The ionisation energy, electron affinity and minimum direct gap reported here for 9 films with (0001) faces that contain oxygen are calculated values. They were obtained with GPAW, using HSE06@PBE. Structural relaxation was carried out with r2SCAN before the calculations reported here.

```
crystal       crystal structure    film  ionisation energy (eV)  electron affinity (eV)  minimum direct gap (eV)
In2O3(0001)                R-3c   9.8 Å                    7.47                     4.7                    2.797
LuOF(0001)                 R-3m  12.4 Å                    7.86                     1.7                    6.549
La2O3(0001)               P-3m1  12.1 Å                    6.62                     1.0                    5.771
Ga2O3(0001)                R-3c   6.7 Å                    8.20                     3.5                    4.816
LaOF(0001)                 R-3m  13.4 Å                    6.72                     0.8                    6.325
LuInO3(0001)                R-3   9.8 Å                    5.12                     1.4                    3.797
SnO2(0001)               P3_221  14.6 Å                    8.72                     5.5                    3.263
SiO2(0001)               P3_221  10.9 Å                    9.73                     4.0                    5.835
GeO2(0001)               P3_221   5.7 Å                    9.47                     5.5                    3.999
```

Where the ionisation energy is higher, the electron affinity is mostly larger too. An exception to this trend is Ga2O3(0001): its ionisation energy is higher than that of In2O3(0001) (8.20 eV vs 7.47 eV), yet its electron affinity is smaller (3.5 eV vs 4.7 eV).

Another deviation is observed for LaOF(0001) and LuInO3(0001). The higher ionisation energy is obtained for LaOF(0001) (6.72 eV, against 5.12 eV for LuInO3(0001)), but the electron affinity of LaOF(0001), 0.8 eV, is smaller than the value of 1.4 eV obtained for LuInO3(0001). Of the crystals listed, SiO2(0001) has the highest ionisation energy (9.73 eV) and LuInO3(0001) the lowest ionisation energy (5.12 eV).